Here are 13 yttrium-doped crystals. Their substitution energy, distance to the site's neighbours and change in volume per atom were calculated with PBEsol in VASP 6.6.1.

| crystal | crystal structure | defect | substitution energy (eV) | mean distance to neighbours (Å) | change in volume (%) |
|---|---|---|---|---|---|
| Mg3Zn5O8 | P3m1 | Y-doped, cell of 48 atoms | −0.564 | 2.148 | 2.11 |
| Zr3HfO8 | Amm2 | Y-doped, cell of 24 atoms | 2.114 | 2.274 | 2.06 |
| CdO | rock salt | Y-doped, cell of 32 atoms | −5.896 | 2.293 | 1.24 |
| BaF2 | fluorite | Y-doped, cell of 24 atoms | 1.362 | 2.313 | −4.03 |
| ZrTiO4 | P2/c | Y-doped, cell of 24 atoms | 2.038 | 2.316 | 2.50 |
| Cu2ZnSnS4 | I-42m | Y-doped, cell of 32 atoms | −2.826 | 2.566 | 0.99 |
| ScP | rock salt | Y-doped, cell of 32 atoms | −0.025 | 2.701 | 1.38 |
| InCuSe2 | I-42d | Y-doped, cell of 32 atoms | −2.227 | 2.715 | 0.85 |
| LiSc2Pt | Heusler | Y-doped, cell of 32 atoms | 0.291 | 2.896 | 1.29 |
| ScNi2 | cubic Laves | Y-doped, cell of 24 atoms | 0.340 | 2.905 | 1.44 |
| ZrCr2 | cubic Laves | Y-doped, cell of 24 atoms | 1.508 | 2.986 | 1.04 |
| LaB6 | Pm-3m | Y-doped, cell of 56 atoms | 1.170 | 3.023 | −0.46 |
| LaAu | Cmcm | Y-doped, cell of 24 atoms | −0.126 | 3.087 | −1.12 |

At 2.114 eV, the substitution energy of Y-doped Zr3HfO8 is the highest here. The substitution energy of Y-doped CdO, −5.896 eV, is the lowest. I see no consistent link between the substitution energy and the change in volume per atom in these data. The 3 crystals that contain zirconium have a mean substitution energy of 1.887 eV, the others −0.850 eV. Only neutral defects are considered, and their energies assume atoms are exchanged with the pure elements.